Calculated minimum direct gap and effective electron mass of crystals that contain aluminium

Calculated values of minimum direct gap and effective electron mass are given below for 13 crystals that contain aluminium. All calculations used AM05 and were run in SIESTA. Relaxed structures from PBEsol served as the starting point for these calculations.

```
crystal      structure  minimum direct gap (eV)  electron mass (mₑ)
ScAlGaInO6          R3                     3.08               0.341
Al2InSb2As       I-4m2                     0.46               0.055
ScAl2GaN4           Cm                     3.33               0.290
CaHfAl2O6         Imm2                     4.12               1.112
Al2GaSb2As       I-4m2                     0.50               0.065
BaAlGaCl2O3      P-62c                     3.20               0.362
BaHfAl2O6         Imm2                     3.80               1.436
Al2GaIn2As5        R3m                     0.31               0.040
AlInO3            R-3c                     2.14               0.285
GaAl3N4           C2/m                     2.91               0.377
ScAl2GaN4         R-3m                     2.16               0.448
YScAl2N4          Pmmm                     0.59               0.207
AlGa6As4P3         R3m                     1.05               0.184
```

There is a general tendency for the effective electron mass to be larger where the minimum direct gap is larger. This does not hold for every pair. ScAl2GaN4 (Cm) has the larger minimum direct gap (3.33 eV against 2.16 eV for ScAl2GaN4 (R-3m)), yet its effective electron mass is smaller: 0.290 mₑ against 0.448 mₑ.

CaHfAl2O6 shows the largest minimum direct gap in the table, at 4.12 eV, whilst Al2GaIn2As5 shows the smallest, at 0.31 eV. Averaged over the 4 crystals that contain arsenic, the minimum direct gap is 0.58 eV. For the others the mean is 2.81 eV.